The data cover 17 crystals that contain nickel. Their degree of spin polarisation near the Fermi level and volume per atom were computed in SIESTA 5.4.2 at the vdW-DF-cx level.

| crystal | structure | degree of spin polarisation (%) | volume per atom (Å³) |
|---|---|---|---|
| Mn2CoNi | P2/m | 9.4 | 10.802 |
| Fe3Ni2 | P4/mmm | 11.8 | 10.842 |
| FeNi | P4/mmm | 30.5 | 10.805 |
| Mn2NiPt | Pmmm | 38.3 | 13.307 |
| FeNi | R-3m | 46.9 | 10.842 |
| NiPt | P4/mmm | 49.3 | 12.973 |
| FeNiPdPt | Pmmm | 55.3 | 13.191 |
| FeNi3 | Cu3Au type | 57.7 | 10.714 |
| Fe6NiPt | P4/mmm | 59.8 | 12.035 |
| Ni3Pt | Cu3Au type | 62.0 | 11.777 |
| MnNi | CsCl type | 64.1 | 11.976 |
| Co6NiPt | P4/mmm | 68.7 | 11.156 |
| Co3Ni | P4/mmm | 71.2 | 10.489 |
| CoNi | P4/mmm | 73.1 | 10.482 |
| FeNi | CsCl type | 79.1 | 11.209 |
| FeNiP2S6 | C2 | 82.1 | 18.370 |
| MnNiSb | half-Heusler | 97.8 | 16.780 |

The degree of spin polarisation near the Fermi level and the volume per atom show no clear relation in this table. The degree of spin polarisation near the Fermi level ranges from 9.4 % for Mn2CoNi to 97.8 % for MnNiSb.